### Energy above the bulk, mean nearest-neighbour distance and in-plane Young's modulus calculated for single layers

The energy above the bulk, mean nearest-neighbour distance and in-plane Young's modulus of 8 single layers, calculated at the PET-OMat-S+D3(BJ) level with UPET 0.3.1, are listed in the table.

```
crystal  energy above the bulk (J/m²)  mean nearest-neighbour distance (Å)  in-plane Young's modulus (N/m)
PbI2                              0.2                               3.2447                           13.48
CdI2                              0.2                               3.0071                           23.51
WMoTe4                            0.6                               2.7219                           79.29
In2SeS                            0.3                               2.6014                           47.33
HfSeS                             0.4                               2.5852                           70.50
GaTe                              0.3                               2.5630                           57.40
WMoS4                             0.5                               2.4043                          128.23
GaS                               0.3                               2.3453                           79.47
```

In most cases, the in-plane Young's modulus is higher where the energy above the bulk is higher. One counterexample is found in HfSeS, whose energy above the bulk is higher than that of GaS (0.4 J/m² against 0.3 J/m²) while its in-plane Young's modulus is lower (70.50 N/m against 79.47 N/m).